# Crystals that contain iodine, with calculated minimum optical phonon frequency, band gap and mean nearest-neighbour distance

This table lists the minimum optical phonon frequency, band gap and mean nearest-neighbour distance of 13 crystals that contain iodine. All values were calculated with PBE in VASP.

| crystal | min. optical phonon at Γ (cm⁻¹) | band gap (eV) | mean nearest-neighbour distance (Å) |
|---|---|---|---|
| Cu2IBr (Pmc2_1) | 26.28 | 0.8 | 2.53 |
| Li6S2ICl (P4/mmm) | -128.11 | 3.7 | 2.51 |
| CsHgIBr2 (P4/mmm) | 13.61 | 0.0 | 3.14 |
| Pb2SbI (P3m1) | 41.53 | 0.4 | 3.19 |
| MgZnPI (P3m1) | 55.48 | 0.8 | 2.47 |
| Mg2PI (P3m1) | 63.31 | 2.0 | 2.66 |
| BaI2 (fluorite) | 70.54 | 3.6 | 3.61 |
| CsBaI3 (cubic perovskite) | -26.03 | 3.5 | 3.67 |
| Na3CuI4 (P-43m) | 24.92 | 2.1 | 2.83 |
| Li4PbSe2I2 (P4/mmm) | 14.16 | 0.9 | 2.70 |
| Hf2Si2PI (P4mm) | 69.87 | 0.0 | 2.68 |
| MgScSe2I (I-4m2) | 18.15 | 1.7 | 2.69 |
| Ag3I2Br (P-6m2) | -31.55 | 0.6 | 3.02 |

Sorting by minimum optical phonon frequency does not put the crystals in any recognisable order of mean nearest-neighbour distance. With PBE, calculated band gaps tend to come out smaller than measured values. When a frequency in the phonon table is negative, read it as imaginary. This indicates that the crystal is not stable in the structure we computed.